Computed values: mean nearest-neighbour distance, density and minimum direct gap of crystals of three elements

Here we look at 10 crystals of three elements. For each one, the table gives the mean nearest-neighbour distance, density and minimum direct gap as calculated with GFN1-xTB using tblite 0.8.0.

\begin{tabular}{lrrr}
\hline
crystal & mean nearest-neighbour distance (Å) & density (g/cm³) & minimum direct gap (eV) \\
\hline
Si4SnC5 (I-4) & 1.9301 & 4.17 & 2.4 \\
B2AsN (Pmn2\_1) & 1.7092 & 4.83 & 1.1 \\
Si4GeC5 (Imm2) & 1.9396 & 3.55 & 2.2 \\
W4SeS7 (Cm) & 2.4239 & 8.33 & 1.9 \\
Si5GeN8 (Pm) & 1.7739 & 3.33 & 4.1 \\
B8PN7 (Pm) & 1.5854 & 3.37 & 4.2 \\
SiGe3C4 (P-43m) & 1.9568 & 5.06 & 3.0 \\
B8PN7 (Cm) & 1.5891 & 3.39 & 4.2 \\
AlB4N5 (R3m) & 1.5841 & 3.36 & 1.1 \\
HfSi5N8 (R-3m) & 1.8587 & 5.43 & 1.5 \\
\hline
\end{tabular}

The highest density belongs to W4SeS7, at 8.33 g/cm³. At the other end sits Si5GeN8, whose density of 3.33 g/cm³ is the lowest in the table. As a general pattern, the mean nearest-neighbour distance tends to be larger where the density is higher. Some crystals may not follow it. Exceptions do occur, such as B2AsN compared with Si4GeC5. With 4.83 g/cm³ against 3.55 g/cm³, B2AsN has the higher density, but its mean nearest-neighbour distance (1.7092 Å) is smaller than that of Si4GeC5 (1.9396 Å).